Overview of elastic constant C44, Young's modulus and elastic constant C12 for crystals of space group I-4m2 that contain oxygen

For 9 crystals of space group I-4m2 that contain oxygen, the table lists elastic constant C44, Young's modulus and elastic constant C12. These are calculated values, obtained with SevenNet-l3i5+D3(BJ) in SevenNet.

```
crystal     C44 (GPa)  Young's modulus (GPa)  C12 (GPa)
Hf2SiGeO8          88                 246.87         80
ZrHfSiGeO8         83                 233.18         75
ZrHfGe2O8          81                 223.45         78
Zr2SiGeO8          80                 223.00         74
Ti2SiGeO8          68                 217.62        162
NbInSiGeO8         59                 197.15         82
NbInGe2O8          57                 184.69         81
Hf2SiSnO8          47                 185.37         91
ScTaO4             27                 135.07        101
```

The elastic constant C12 is highest for Ti2SiGeO8, at 162 GPa, and lowest for Zr2SiGeO8, at 74 GPa. The table suggests that the elastic constant C12 tends to be lower in crystals whose elastic constant C44 is higher, at least as a rule. Take Hf2SiGeO8 and Zr2SiGeO8, which do not fit: the elastic constant C44 of Hf2SiGeO8 is higher (88 GPa, against 80 GPa for Zr2SiGeO8), whilst its elastic constant C12 is higher (80 GPa, against 74 GPa). For Ti2SiGeO8 162 GPa, Zr2SiGeO8 74 GPa, Hf2SiGeO8 80 GPa, in which each step replaces one element by the one below it in its group, the elastic constant C12 does not move steadily in one direction.